The table below lists the mean nearest-neighbour distance and surface energy of 14 films with (100) faces, calculated at the MACE-MPA-0 level with MACE.

<table>
<tr><th>crystal</th><th>crystal structure</th><th>film</th><th>mean nearest-neighbour distance (Å)</th><th>surface energy (J/m²)</th></tr>
<tr><td>HfTiO4(100)</td><td>C2/m</td><td>12.2 Å</td><td>1.9188</td><td>1.463</td></tr>
<tr><td>NaCuO2(100)</td><td>C2/m</td><td>5.7 Å</td><td>1.9771</td><td>0.239</td></tr>
<tr><td>Al2GaAs3(100)</td><td>I-4m2</td><td>8.1 Å</td><td>2.4563</td><td>0.617</td></tr>
<tr><td>Y2Si3N4O3(100)</td><td>P-42_1m</td><td>3.8 Å</td><td>1.7891</td><td>1.680</td></tr>
<tr><td>MgZnCdO3(100)</td><td>Imm2</td><td>10.0 Å</td><td>1.9998</td><td>0.949</td></tr>
<tr><td>CaLi2GeO4(100)</td><td>I-42m</td><td>10.3 Å</td><td>1.9010</td><td>0.956</td></tr>
<tr><td>ThCo2As2(100)</td><td>P4/nmm</td><td>6.2 Å</td><td>2.4556</td><td>1.206</td></tr>
<tr><td>MgZnO2(100)</td><td>Pmmn</td><td>4.6 Å</td><td>2.0916</td><td>1.816</td></tr>
<tr><td>FeNi2Pd(100)</td><td>I4/mmm</td><td>3.6 Å</td><td>2.4670</td><td>1.791</td></tr>
<tr><td>Ta3WN4(100)</td><td>Imm2</td><td>4.4 Å</td><td>2.0689</td><td>2.380</td></tr>
<tr><td>Si3Ge2C(100)</td><td>I-4m2</td><td>9.1 Å</td><td>2.1412</td><td>0.833</td></tr>
<tr><td>NiPtSi2(100)</td><td>Pmn2_1</td><td>10.6 Å</td><td>2.3398</td><td>1.626</td></tr>
<tr><td>Sr2RuMoO6(100)</td><td>I4/m</td><td>8.4 Å</td><td>2.0664</td><td>1.065</td></tr>
<tr><td>CsMnP(100)</td><td>P4/nmm</td><td>5.7 Å</td><td>2.6707</td><td>0.408</td></tr>
</table>

The mean nearest-neighbour distance and the surface energy do not appear to be related in any consistent way here.